**Table of calculated lattice parameter a, bulk modulus and elastic constant C11: crystals with the antifluorite structure**

The table reports lattice parameter a, bulk modulus and elastic constant C11 for 14 crystals with the antifluorite structure. These values were not measured but calculated, with MACE-MPA-0 in MACE 0.3.16.

```
crystal,a (Å),bulk modulus (GPa),C11 (GPa)
Ir2P,5.550,284,553
Co2P,5.145,208,383
Pt2Si,5.722,192,250
Rh2Bi,6.196,132,158
Al2Au,6.060,107,155
Al2Pt,5.933,117,153
Zn2Pt,5.963,101,115
Ga2Pt,6.008,90,104
Mg2Si,6.343,50,99
Cd2Pt,6.444,77,92
Li2S,5.730,38,78
Li2Se,6.050,36,67
Mg2Pb,6.914,33,48
Li2Te,6.515,25,47
```

Values of the bulk modulus range from 25 GPa for Li2Te to 284 GPa for Ir2P. A broad positive relation between bulk modulus and elastic constant C11 is seen: the crystals with a higher bulk modulus mostly show a higher elastic constant C11. The tendency does not hold for Al2Pt and Al2Au. With a bulk modulus of 117 GPa, Al2Pt exceeds Al2Au (107 GPa), but its elastic constant C11, 153 GPa, is lower than that of Al2Au, 155 GPa. A mean bulk modulus of 33 GPa is obtained for the 3 crystals that contain lithium, and one of 126 GPa for the rest.